Results for sheets that contain sulfur: band gap and mean nearest-neighbour distance

Below are band gap and mean nearest-neighbour distance for 8 sheets that contain sulfur. All numbers come from our own LDA calculations in SIESTA.

| crystal | form | band gap (eV) | mean nearest-neighbour distance (Å) |
|---|---|---|---|
| ZnIn2S4 | single layer | 0.000 | 2.42 |
| Sc2Sn2S5 | single layer | 0.000 | 2.64 |
| SnS2 | 3 layers | 1.119 | 2.58 |
| ZrSnSe3S | single layer | 0.000 | 2.60 |
| NbS2 | 2 layers | 0.000 | 2.45 |
| Ga5InSe4S2 | single layer | 2.069 | 2.41 |
| TiS2 | 3 layers | 0.000 | 2.39 |
| TiSnS4 | single layer | 0.000 | 2.45 |

We find no clear link between the mean nearest-neighbour distance and the band gap for these crystals.